For 7 tin-doped crystals I computed the distance to the site's neighbours and change in volume per atom with PBE in CP2K. The table gives the results.

```
crystal      crystal structure                                                               defect  mean distance to neighbours (Å)  change in volume (%)
Mg                         fcc                                           Sn-doped, cell of 27 atoms                           3.2165                 0.313
TiTaAl6                   Cmmm  Sn-doped, +1.5% biaxial strain in the (001) plane, cell of 32 atoms                           2.8881                 0.796
MgAl3                     Cmmm                                           Sn-doped, cell of 32 atoms                           2.9935                 1.085
Al2GaIn3Sb6              P-4m2                                           Sn-doped, cell of 24 atoms                           2.9150                 1.167
Ge                     diamond                                           Sn-doped, cell of 32 atoms                           2.6396                 1.498
B2SbAs                   P-4m2                                           Sn-doped, cell of 32 atoms                           2.2950                 1.673
Al2SbAs                  P-4m2                                           Sn-doped, cell of 32 atoms                           2.6761                 1.690
```

Broadly, the change in volume per atom falls as the distance to the site's neighbours rises across the table, though not in every case. Sn-doped MgAl3 and Sn-doped TiTaAl6 go against this. Sn-doped MgAl3 has the larger distance to the site's neighbours of the two (2.9935 Å against 2.8881 Å), but its change in volume per atom of 1.085 % is larger than the 0.796 % of Sn-doped TiTaAl6.